In this section we turn to 16 crystals that contain osmium, whose density, density of states near the Fermi level and mean nearest-neighbour distance were calculated with PBEsol using VASP 6.6.1 and are set out in the table below. The mean atomic mass is listed alongside the calculated values, although it follows simply from the composition given by the formula.

| crystal | structure | density (g/cm³) | DOS within 0.2 eV of the Fermi level (states/eV per atom) | mean atomic mass (u) | mean nearest-neighbour distance (Å) |
|---|---|---|---|---|---|
| Os2N3F3 | C2 | 8.2 | 0.3 | 59.9 | 1.88 |
| Li2IrOsO6 | R3 | 8.4 | 0.4 | 49.2 | 1.91 |
| MgOsO3 | R-3 | 8.5 | 0.7 | 52.5 | 1.98 |
| Na2VOsO6 | R-3 | 6.0 | 0.3 | 38.3 | 1.99 |
| NbAg2OsO6 | R-3 | 8.5 | 0.4 | 59.5 | 2.03 |
| Mg4OsN4 | P-43m | 5.1 | 0.6 | 38.2 | 2.07 |
| Li2NbOsS6 | R-3 | 4.8 | 0.7 | 48.9 | 2.36 |
| NaSr2OsS6 | Fm-3m | 4.4 | 0.9 | 58.1 | 2.54 |
| TiOsSb | P31m | 11.2 | 0.6 | 120.0 | 2.55 |
| VAlOs2 | Heusler | 14.2 | 0.3 | 114.6 | 2.59 |
| Nb3Os | Pm-3n | 11.7 | 0.7 | 117.2 | 2.63 |
| AlOs2Mo | Heusler | 14.7 | 0.6 | 125.8 | 2.64 |
| Os3Ge | P6_3/mmc | 18.9 | 1.1 | 160.8 | 2.64 |
| NbOs2 | cubic Laves | 16.7 | 1.0 | 157.8 | 2.70 |
| K2OsBr6 | Fm-3m | 4.7 | 0.5 | 83.1 | 2.73 |
| YMgScOs | F-43m | 7.4 | 0.7 | 87.1 | 2.95 |

The mean atomic mass broadly follows the density, so that crystals whose density is higher tend to have a mean atomic mass that is higher too. Compare Li2IrOsO6 and K2OsBr6. Although the density of Li2IrOsO6 is higher (8.4 g/cm³ against 4.7 g/cm³), its mean atomic mass (49.2 u) is lower than the 83.1 u of K2OsBr6. That K2OsBr6 is less dense than Li2IrOsO6 despite its heavier atoms follows from the room those atoms occupy. The volume per atom is 29.5 Å³ for K2OsBr6, compared with 9.7 Å³ for Li2IrOsO6, and because density equals mean atomic mass over volume per atom, this is the whole reason. Another departure occurs between Na2VOsO6 and NaSr2OsS6. Here Na2VOsO6 combines the higher density, 6.0 g/cm³ as against 4.4 g/cm³, with a mean atomic mass of 38.3 u that is lower than that of NaSr2OsS6 (58.1 u). The comparison between NaSr2OsS6 and Na2VOsO6 shows that heavier atoms do not by themselves mean a higher density. Each atom in NaSr2OsS6 occupies 22.1 Å³, in Na2VOsO6 only 10.6 Å³, and since density is mean atomic mass divided by volume per atom, this larger volume makes NaSr2OsS6 the less dense of the two. The densities range from 4.4 g/cm³ for NaSr2OsS6 up to 18.9 g/cm³ for Os3Ge.